# Effective hole mass, effective electron mass, band gap and volume per atom of crystals that contain silicon

Using the unnamed code at the r2SCAN level, we calculated the effective hole mass, effective electron mass, band gap and volume per atom of 7 crystals that contain silicon. The values are listed below.

| crystal | hole mass (mₑ) | electron mass (mₑ) | band gap (eV) | volume per atom (Å³) |
|---|---|---|---|---|
| Si3Ge4Sn (P-4m2) | 0.125 | 0.3 | 0.4 | 23.0 |
| Si4PbC5 (P3m1) | 0.619 | 0.4 | 0.4 | 11.7 |
| Zr3SiO8 (P4/mmm) | 1.054 | 0.3 | 1.1 | 10.3 |
| Li2ZnSiSe2S2 (C2) | 1.145 | 0.3 | 2.7 | 20.7 |
| CrSi2 (P6_422) | 1.145 | 0.9 | 0.6 | 11.6 |
| HfSiO4 (P-3m1) | 1.375 | 0.8 | 4.4 | 22.2 |
| Hf2SiGeO8 (Cmmm) | 1.761 | 0.4 | 2.2 | 10.5 |

On the whole, the band gap is larger where the effective hole mass is larger. The trend does not hold everywhere. Compare CrSi2 and Zr3SiO8, with an effective hole mass of 1.145 mₑ and 1.054 mₑ respectively. Although CrSi2 has the larger effective hole mass, its band gap of 0.6 eV is smaller than the 1.1 eV found for Zr3SiO8. For the 3 crystals that contain oxygen, the mean band gap comes to 2.6 eV. For all other crystals it is 1.0 eV.